**Table of formation energy, band gap and volume per atom for crystals of space group Pm that contain sulfur**

The table holds calculated formation energy, band gap and volume per atom for 7 crystals of space group Pm that contain sulfur. The method was PBEsol, and the program was SIESTA. Whether all of these crystals can be made is not shown by calculations of this kind. Some exist only on paper.

```
crystal        formation energy (eV/atom)  band gap (eV)  volume per atom (Å³)
Ba4Ge2Te3Se4S                      -1.343            0.8                 32.20
Mg4Se3S                            -1.298            2.7                 25.70
Pb2SeSO6                           -1.234            2.8                 14.93
ZnCd3Se2S2                         -0.592            0.7                 25.38
Hg4Se3S                            -0.304            0.0                 27.51
CdCoSb2S2                          -0.245            0.0                 20.56
CdFeSb2S2                          -0.189            0.0                 20.45
```

As a rule, the formation energy is lower in the crystals whose band gap is larger. The rule is not strict. Not every pair follows the trend. Take Pb2SeSO6 and Ba4Ge2Te3Se4S, with a band gap of 2.8 eV and 0.8 eV. The formation energy values are -1.234 eV/atom and -1.343 eV/atom. So the formation energy of Pb2SeSO6 is higher, against the trend. On average, the band gap is 0.2 eV for the crystals that contain cadmium, of which there are 3. It is 1.6 eV for the rest.